Table of mean nearest-neighbour distance and density for crystals of space group P-3m1

The values in the table are computed ones: the mean nearest-neighbour distance and density of 16 crystals of space group P-3m1, from PET-MAD-S 1.6 runs in UPET. The mean atomic mass in the table is not a result of the calculations but follows directly from the formula.

```
crystal,mean nearest-neighbour distance (Å),mean atomic mass (u),density (g/cm³)
La3ScIn2,3.2636,115.2,6.37
Hg3Te2Se,2.9759,156.0,9.64
In6Au2Sn,2.8742,133.5,8.63
Bi2Se,3.0156,165.6,8.67
SrMg2P2,2.7064,39.6,2.83
SnPb2Se3,3.0600,128.3,7.36
Ba2ZrHfSe6,2.8545,101.8,5.89
CdSn2Te3,3.1218,122.1,6.55
KAlMo2O8,1.8568,32.2,3.40
Ti2MoN3,2.1168,39.0,6.71
Ba3Nb2SnO9,2.1877,57.4,6.19
TiCrAlC,2.1861,34.7,4.66
Rb2LiRhBr6,2.7446,76.0,4.21
CaAl2Si2,2.6147,30.0,2.35
LuYO3,2.2431,62.4,7.90
Ca2PF,2.7959,32.5,2.40
```

Most crystals with a higher density also show a higher mean atomic mass, but this holds as a tendency rather than a rule. Compare Ti2MoN3 with Ba2ZrHfSe6. Although Ti2MoN3 has a higher density (6.71 g/cm³ versus 5.89 g/cm³), its mean atomic mass is lower (39.0 u versus 101.8 u). Although the atoms of Ba2ZrHfSe6 are heavier, Ba2ZrHfSe6 is the less dense of the two because they take up more room: 28.7 Å³ per atom against 9.6 Å³ for Ti2MoN3. Hg3Te2Se has the highest density in the table, at 9.64 g/cm³, and CaAl2Si2 has the lowest density, at 2.35 g/cm³.